## Films that contain bismuth compared by band gap and mean nearest-neighbour distance

For 15 films that contain bismuth, the following table gives the band gap and mean nearest-neighbour distance. All values were calculated with r2SCAN, using VASP.

```
crystal            crystal structure    film  band gap (eV)  mean nearest-neighbour distance (Å)
In2Ni3Bi2(001)                  C2/m  10.2 Å           0.00                                2.575
Al2GaBi3(010)                   Imm2   6.7 Å           0.00                                2.753
AgPtBi2(10-10)                 P-3m1  11.5 Å           0.00                                2.804
YPtBi(110)              half-Heusler   7.2 Å           0.00                                2.826
CaBi2(001)                      Cmcm  11.3 Å           0.00                                3.203
HoBi(001)                  rock salt   6.3 Å           0.00                                3.188
TiCoBi(110)             half-Heusler  10.5 Å           0.33                                2.474
CuBiSeO(100)                  P4/nmm   3.9 Å           0.59                                2.224
KMgBi(100)                    P4/nmm   9.7 Å           0.90                                3.114
Al3GaBiAs3(11-20)                R3m   4.1 Å           1.94                                2.433
BiSeI(010)                      Pnma   8.5 Å           2.21                                2.774
BiVO4(001)                    I4_1/a  11.6 Å           2.47                                1.823
BiSI(010)                       Pnma   4.2 Å           2.64                                2.730
Ba2TaBiO6(010)                  C2/m  12.2 Å           2.88                                2.128
NaBiF6(001)                    Fm-3m  13.0 Å           3.64                                2.034
```

The mean nearest-neighbour distance ranges from 1.823 Å for BiVO4(001) to 3.203 Å for CaBi2(001). By and large, the mean nearest-neighbour distance falls as the band gap rises in this table, so that a larger band gap usually means a smaller mean nearest-neighbour distance.

Compare KMgBi(100) with In2Ni3Bi2(001). The band gap of KMgBi(100) is 0.90 eV, that of In2Ni3Bi2(001) 0.00 eV, and yet the mean nearest-neighbour distance of KMgBi(100) (3.114 Å) is larger than that of In2Ni3Bi2(001) (2.575 Å). A similar departure is seen with BiSeI(010) and TiCoBi(110). The band gap of BiSeI(010) is larger than that of TiCoBi(110), 2.21 eV against 0.33 eV, but its mean nearest-neighbour distance, 2.774 Å, is larger than that of TiCoBi(110), which is 2.474 Å.